## Calculated band gap, density and volume per atom of crystals of space group P-4m2 that contain lead

What follows is a table of band gap, density and volume per atom for 14 crystals of space group P-4m2 that contain lead, computed with the unnamed plane-wave code at the r2SCAN level.

\begin{tabular}{lrrr}
\hline
crystal & band gap (eV) & density (g/cm³) & volume per atom (Å³) \\
\hline
Cs2Pb2Br3Cl3 & 2.2 & 4.339 & 39.28 \\
Ca2MgGe2Pb & 0.0 & 4.525 & 27.95 \\
ZnPbS2 & 0.9 & 5.289 & 26.43 \\
MgZn2PbTe4 & 1.1 & 5.320 & 34.05 \\
ZnPbTe2 & 0.5 & 5.912 & 37.06 \\
SiGe2Pb & 0.0 & 6.074 & 26.01 \\
HgPbS2 & 0.8 & 6.402 & 30.60 \\
HgPbTe2 & 0.2 & 6.619 & 41.58 \\
HgPbSe2 & 0.4 & 6.801 & 34.53 \\
GePb2C & 0.0 & 8.285 & 25.00 \\
GePb4C3 & 0.0 & 8.929 & 21.79 \\
Gd2MnCoPb2 & 0.0 & 9.723 & 23.99 \\
Au8Ge3Pb & 0.0 & 13.507 & 20.50 \\
Au8GePb3 & 0.0 & 14.845 & 21.16 \\
\hline
\end{tabular}

Of all entries, HgPbTe2 has the largest volume per atom, at 41.58 Å³, while Au8Ge3Pb has the smallest volume per atom, at 20.50 Å³. A larger volume per atom mostly goes together with a larger band gap in this set, with some exceptions. An example that runs the other way is HgPbTe2, whose volume per atom of 41.58 Å³ is larger than the 26.43 Å³ of ZnPbS2, while its band gap, 0.2 eV, is smaller than the 0.9 eV found for ZnPbS2. ZnPbS2 and SiGe2Pb have nearly the same volume per atom, 26.43 Å³ and 26.01 Å³, but clearly different band gaps, 0.9 eV and 0.0 eV. In the series HgPbS2 30.60 Å³, HgPbSe2 34.53 Å³, HgPbTe2 41.58 Å³, where only one element changes as it moves down its group, the volume per atom rises at every step. For the 3 crystals that contain tellurium, the mean volume per atom comes to 37.56 Å³, against 27.02 Å³ for the other entries.